I calculated the densities of states near the Fermi level for 8 crystals of three elements with PBE, using Elk, and put the results in the table below. For the geometries, I used structures that had already been relaxed with PBEsol, a different method. The mean atomic mass doesn't come out of the calculations at all. It is fixed by the formula.

| crystal | mean atomic mass (u) | DOS within 0.2 eV of the Fermi level (states/eV per atom) |
|---|---|---|
| YSc2N3 (I4/mmm) | 37 | 0.020 |
| Hf2TiC3 (P-3m1) | 73 | 0.144 |
| CoNi2Si6 (Immm) | 38 | 0.147 |
| VMo2N3 (P-6m2) | 47 | 0.495 |
| TaCoSi2 (Pmmm) | 74 | 0.662 |
| Re3P2S3 (P-62m) | 90 | 0.701 |
| TiNbCo6 (P4/mmm) | 62 | 1.040 |
| Ti2TaMo3 (Cmmm) | 94 | 1.084 |

At the top end for density of states near the Fermi level is Ti2TaMo3 with 1.084 states/eV per atom. At the bottom is YSc2N3 with 0.020 states/eV per atom. Going up in density of states near the Fermi level, the mean atomic mass mostly goes up as well: a higher density of states near the Fermi level tends to come with a higher mean atomic mass. It doesn't hold for VMo2N3 and Hf2TiC3. With 0.495 states/eV per atom against 0.144 states/eV per atom, VMo2N3 has the higher density of states near the Fermi level of the two, yet its mean atomic mass (47 u) is lower than that of Hf2TiC3 (73 u). Likewise for TiNbCo6 and TaCoSi2, the density of states near the Fermi level is higher for TiNbCo6 (1.040 states/eV per atom, compared with 0.662 states/eV per atom for TaCoSi2), and still the mean atomic mass of TiNbCo6 is lower (62 u, compared with 74 u). Averaged over the 3 crystals that contain titanium, the density of states near the Fermi level is 0.756 states/eV per atom, compared with 0.405 states/eV per atom for the others.